None of the values below were measured. The shear modulus, elastic constant C33, volume per atom and elastic constant C44 of these 7 crystals that contain tantalum were calculated with MACE-MPA-0 in MACE 0.3.16.

| crystal | structure | shear modulus (GPa) | C33 (GPa) | volume per atom (Å³) | C44 (GPa) |
|---|---|---|---|---|---|
| TaMo2 | CdI2 type | 99.48 | 377.09 | 16.442 | 132.7 |
| Mg2TaPt3 | P4/mmm | 71.49 | 209.23 | 16.037 | 92.1 |
| Ta2NbSiC2 | I4mm | 85.77 | 284.81 | 13.982 | 58.3 |
| K2TaSbO6 | P4/mmm | 109.74 | 356.61 | 13.051 | 94.2 |
| CaTa2O6 | P4_2/mnm | 80.58 | 379.32 | 12.960 | 55.2 |
| YTaSi2O8 | I-4m2 | 85.97 | 438.31 | 11.420 | 76.5 |
| TaN | WC type | 162.97 | 740.87 | 10.857 | 111.5 |

TaMo2 tops the list for elastic constant C44 with 132.7 GPa, while CaTa2O6 comes last with 55.2 GPa. By and large, the higher the elastic constant C44, the higher the shear modulus.

Mg2TaPt3 and Ta2NbSiC2 go against this tendency. Mg2TaPt3 has the higher elastic constant C44 (92.1 GPa against 58.3 GPa), yet its shear modulus is lower than that of Ta2NbSiC2: 71.49 GPa compared with 85.77 GPa. The 3 crystals that contain oxygen have a mean elastic constant C44 of 75.3 GPa, the others one of 98.6 GPa.